The table below lists the volume per atom, elastic constant C44 and formation energy of 14 crystals of two elements, as calculated with PBE in GPAW 26.7.0.

```
crystal     structure  volume per atom (Å³)  C44 (GPa)  formation energy (eV/atom)
WO2            rutile                 11.25      150.4                      -1.854
ScN          P6_3/mmc                 13.48      132.0                      -1.813
ZrAs        rock salt                 20.37       32.6                      -1.105
HfC         rock salt                 12.63      170.8                      -0.986
AlNi        CsCl type                 12.13      117.8                      -0.656
PbSe        rock salt                 29.96       17.0                      -0.562
Li3Bi        P6_3/mmc                 21.28       13.5                      -0.542
NiSi            P2_13                 11.57       65.8                      -0.394
ScAg        CsCl type                 20.26       44.4                      -0.295
Li5Bi             R32                 19.80       10.6                      -0.284
HgTe           P3_121                 33.49       11.0                      -0.133
Ti2Co    antifluorite                 16.24        1.6                      -0.047
TaNb        CsCl type                 18.17       47.5                      -0.001
ZnCd          WC type                 19.08       10.2                       0.093
```

On the whole, the crystals with the higher formation energy are those with the lower elastic constant C44. TaNb and Li3Bi form an exception: with formation energy values of -0.001 eV/atom and -0.542 eV/atom, the elastic constant C44 of TaNb (47.5 GPa) is higher than that of Li3Bi (13.5 GPa).

A further exception is found when NiSi is compared with ZrAs: NiSi has the higher formation energy (-0.394 eV/atom against -1.105 eV/atom), yet its elastic constant C44 is higher than that of ZrAs (65.8 GPa against 32.6 GPa). Of the crystals listed, HfC has the highest elastic constant C44, 170.8 GPa, and Ti2Co the lowest, 1.6 GPa.